# Crystals of space group P-31m that contain carbon and their volume per atom and formation energy

We tabulate the volume per atom and formation energy for 10 crystals of space group P-31m that contain carbon. Every entry was calculated. The method is PBE, and the program is VASP 6.6.1.

```
crystal	volume per atom (Å³)	formation energy (eV/atom)
Ta6CN2	13.64	-0.822
Mo2C	12.56	-0.168
Cr2C	9.85	-0.122
Hf4CS2N	14.65	-1.458
Nb2C	14.25	-0.508
Ta2C	13.96	-0.602
Fe10Si6C	10.82	-0.363
W2C	12.66	-0.050
Nb6CN2	13.71	-0.837
V8Mn2Ge6C	13.02	-0.348
```

The volume per atom mostly falls as the formation energy grows. A few crystals may break this pattern. Compare Nb2C with Ta6CN2. The formation energy is higher for Nb2C, at −0.508 eV/atom against −0.822 eV/atom. The volume per atom of Nb2C, 14.25 Å³, is nevertheless larger than that of Ta6CN2, 13.64 Å³. The mean volume per atom is 14.00 Å³ for the 3 crystals that contain nitrogen. It is 12.45 Å³ for the others.